For 9 crystals that contain chlorine, we calculated the Young's modulus, longitudinal speed of sound and density with LDA, using VASP. The results are collected in the table below.

| crystal | Young's modulus (GPa) | longitudinal speed of sound (km/s) | density (g/cm³) |
|---|---|---|---|
| CsK3Cl4 (Im-3m) | 38.3 | 3.9 | 3.066 |
| BaCl2 (fluorite) | 38.3 | 3.9 | 3.759 |
| CsK2Cl3 (C2/m) | 35.8 | 3.7 | 3.243 |
| CuSbCl4 (P2/m) | 29.9 | 3.7 | 4.056 |
| Cs3KCl4 (Im-3m) | 36.3 | 3.3 | 4.000 |
| Cs5KCl6 (C2/m) | 35.8 | 3.3 | 4.167 |
| Cs2Sn2Br3Cl3 (Cm) | 28.3 | 3.2 | 4.134 |
| Ba4I5Cl3 (Pm) | 33.1 | 3.0 | 5.135 |
| Tl2TeCl6 (Fm-3m) | 27.2 | 2.8 | 5.378 |

As a rule, the longitudinal speed of sound tends to be lower where the density is higher. An example that does not fit is BaCl2, whose density (3.759 g/cm³) is higher than that of CsK2Cl3 (3.243 g/cm³), although its longitudinal speed of sound (3.9 km/s) is higher than that of CsK2Cl3 (3.7 km/s). For the 4 entries that contain potassium, the density averages 3.619 g/cm³. The remaining entries average 4.492 g/cm³.